# Computed effective electron mass and refractive index for crystals that contain strontium

For 7 crystals that contain strontium, the effective electron mass and refractive index were calculated with PBEsol using VASP and are given below. The mean atomic mass requires no calculation, as the formula determines it.

| crystal | structure | electron mass (mₑ) | mean atomic mass (u) | long-wavelength refractive index |
|---|---|---|---|---|
| SrTi2SnO6 | Amm2 | 0.773 | 39.8 | 2.58 |
| BaSrHfTiO6 | I-4 | 0.668 | 54.7 | 2.32 |
| SrCaHfGeO6 | F-43m | 0.370 | 47.5 | 2.08 |
| SrCdF4 | P4/mmm | 0.488 | 46.0 | 1.60 |
| SrSnO3 | I4/mcm | 0.292 | 50.9 | 2.10 |
| BaSrTiSnO6 | I-4 | 0.560 | 48.8 | 2.27 |
| Sr2HfTiO6 | P4mm | 0.636 | 49.8 | 2.23 |

At the extremes of refractive index lie SrTi2SnO6, with 2.58, and SrCdF4, with 1.60. A larger effective electron mass mostly goes with a higher refractive index.

Compared with SrSnO3, SrCdF4 has a larger effective electron mass, 0.488 mₑ against 0.292 mₑ, and nevertheless a lower refractive index, 1.60 against 2.10. The 4 crystals that contain titanium have a mean refractive index of 2.35, the others one of 1.93.